This file covers 19 point defects in crystals that contain niobium. Their change in volume per atom, distance to the site's neighbours, maximum atomic spin moment and gap between filled and empty levels are results of calculations with PBEsol in the unnamed plane-wave code, not measured values.

```
crystal,crystal structure,defect,change in volume (%),mean distance to neighbours (Å),max. spin moment of an atom (μB),gap between filled and empty levels (eV)
NbInO4,P2/c,"P-doped, cell of 24 atoms",6.42,2.4089,0.392,0.5
TaNbO5,P2/m,"H-doped, cell of 28 atoms",5.04,1.9208,0.110,0.1
NbGaO4,C2/m,"Pb-doped, cell of 36 atoms",4.53,2.2682,0.175,0.1
NbAlO4,C2/m,"Cd-doped, cell of 36 atoms",3.89,2.1553,0.281,0.3
NaLiNb2O6,R3,"Cl-doped, cell of 40 atoms",3.62,2.3730,0.190,0.4
K3NbO8,I-42m,"N-doped, cell of 24 atoms",1.41,1.3564,0.305,1.3
NbVO5,Cc,10% N,1.00,1.8280,0.508,0.5
Nb2O5,C2/c,"N-doped, cell of 28 atoms",0.94,2.1135,0.555,0.9
YNbO4,P2/c,"Ca-doped, cell of 24 atoms",0.88,2.4092,0.057,0.0
ScNbO4,P2/c,"Sn-doped, cell of 48 atoms",0.73,2.0654,0.128,0.0
Cs2NbCuSe4,Fddd,16.7% Zn,0.72,2.4377,0.272,0.1
Li2TaNbO6,R3,"Sn-doped, cell of 40 atoms",0.66,2.0574,0.125,0.0
Ba2LaNbO6,C2/m,25% Sn,0.63,2.0757,0.077,0.0
Ta3NbN4O4,Cm,8.33% C,0.56,1.9952,0.298,0.3
NbSbO4,Pna2_1,25% Sn,0.04,2.1795,0.105,0.1
Nb2Ag2N3F3,C2,12.5% Co,-0.96,2.1789,1.832,0.4
LiNbO3,R3c,"Ru-doped, cell of 40 atoms",-0.98,1.9517,1.515,0.7
KNbO3,Amm2,"Ru-doped, cell of 40 atoms",-1.66,1.9653,1.420,0.5
Lu2NbVO8,I-4,"Zr-doped, cell of 24 atoms",-2.33,2.2148,0.348,0.0
```

The maximum atomic spin moment and the gap between filled and empty levels broadly increase together: where the maximum atomic spin moment is larger, the gap between filled and empty levels is usually larger. One case that departs from this is Nb2Ag2N3F3 with 12.5% Co, whose maximum atomic spin moment of 1.832 μB exceeds the 0.305 μB of N-doped K3NbO8, while its gap between filled and empty levels of 0.4 eV is smaller than the 1.3 eV of N-doped K3NbO8.